## Values of volume per atom and elastic constant C44 in crystals that contain arsenic

For 9 crystals that contain arsenic, the volume per atom and elastic constant C44 were calculated with PET-MAD-S 1.6+D3(BJ) in UPET and are given below.

\begin{tabular}{lrr}
\hline
crystal & volume per atom (Å³) & C44 (GPa) \\
\hline
TaRuAs (half-Heusler) & 17.2 & 81.61 \\
Al2BAsP2 (P3m1) & 18.1 & 53.17 \\
Ga5SbAs2P2 (R3m) & 22.5 & 36.32 \\
Al3Ga2As5 (R3m) & 22.5 & 35.43 \\
Ga3In2As4P (R3m) & 24.2 & 30.63 \\
Al2SbAs (R3m) & 25.8 & 29.29 \\
LiAsBr4 (R-3m) & 23.9 & 20.16 \\
ZnCdAsBr (R3m) & 28.0 & 5.49 \\
MgZnAsI (P3m1) & 28.5 & 4.47 \\
\hline
\end{tabular}

In the table, MgZnAsI has the lowest elastic constant C44, 4.47 GPa, and TaRuAs the highest, 81.61 GPa. Volume per atom and elastic constant C44 mostly move in opposite directions in this set. Ga3In2As4P and LiAsBr4 do not follow this: Ga3In2As4P has the larger volume per atom (24.2 Å³ against 23.9 Å³), but its elastic constant C44 is higher (30.63 GPa against 20.16 GPa).